# Ionisation energy and electron affinity of films with (110) faces

Below are 9 films with (110) faces. We calculated their ionisation energy and electron affinity with r2SCAN+D4, using VASP. The structures used here come from an earlier relaxation with r2SCAN, which is another method.

```json
[
  {"crystal": "Ca2AuN(110)", "crystal structure": "Cmcm", "film": "3.4 Å", "ionisation energy (eV)": 2.7, "electron affinity (eV)": 1.9},
  {"crystal": "MgO(110)", "crystal structure": "rock salt", "film": "10.4 Å", "ionisation energy (eV)": 4.8, "electron affinity (eV)": 2.2},
  {"crystal": "NaHS(110)", "crystal structure": "P2_1/m", "film": "8.7 Å", "ionisation energy (eV)": 5.3, "electron affinity (eV)": 1.3},
  {"crystal": "HgCdTe2(110)", "crystal structure": "Pmc2_1", "film": "11.9 Å", "ionisation energy (eV)": 5.3, "electron affinity (eV)": 4.2},
  {"crystal": "RbBr(110)", "crystal structure": "rock salt", "film": "12.4 Å", "ionisation energy (eV)": 5.7, "electron affinity (eV)": 1.3},
  {"crystal": "KCl(110)", "crystal structure": "CsCl type", "film": "7.9 Å", "ionisation energy (eV)": 5.8, "electron affinity (eV)": 0.8},
  {"crystal": "ZnS(110)", "crystal structure": "zinc blende", "film": "11.4 Å", "ionisation energy (eV)": 6.3, "electron affinity (eV)": 3.4},
  {"crystal": "Li2SiO3(110)", "crystal structure": "Cmc2_1", "film": "9.2 Å", "ionisation energy (eV)": 7.1, "electron affinity (eV)": 2.1},
  {"crystal": "SiO2(110)", "crystal structure": "rutile", "film": "8.9 Å", "ionisation energy (eV)": 8.1, "electron affinity (eV)": 3.7}
]
```

The electron affinity is largest for HgCdTe2(110) (4.2 eV) and smallest for KCl(110) (0.8 eV). Electron affinity and ionisation energy seem unrelated in this set of crystals. Neither follows the other in a clear way.